Calculated band gap and effective electron mass of crystals that contain oxygen

Using SCAN as implemented in GPAW, we computed the band gap and effective electron mass of 7 crystals that contain oxygen. The table below summarizes these values. All structures had previously been relaxed with PBEsol, a different method from the one used for the properties. Unlike the other columns, the mean atomic mass comes from the formula rather than from the calculations.

```
crystal    structure  band gap (eV)  mean atomic mass (u)  electron mass (mₑ)
RbLiTa2O6       Pmm2           2.59                  55.0               0.491
Zr3Hf2O10       C2/m           4.04                  52.7               0.918
Sc2InBiO6         Cm           2.61                  51.0               1.420
GaInCu2O4      P-3m1           0.71                  47.0               0.474
Zn3CdO4        P-43m           0.66                  46.6               0.124
Na2TaNbO6      Fm-3m           2.44                  41.6               0.430
MgSb2O6     P4_2/mnm           1.94                  40.4               0.293
```

- As a rule, though not without exceptions, a larger band gap goes along with a larger effective electron mass in this set.
- Compare Zr3Hf2O10 with Sc2InBiO6. The band gap is larger for Zr3Hf2O10 (4.04 eV against 2.61 eV), but the effective electron mass of Zr3Hf2O10 is smaller (0.918 mₑ against 1.420 mₑ).
- RbLiTa2O6 and Sc2InBiO6 have nearly the same band gap (2.59 eV and 2.61 eV), but their effective electron mass differs clearly, at 0.491 mₑ and 1.420 mₑ.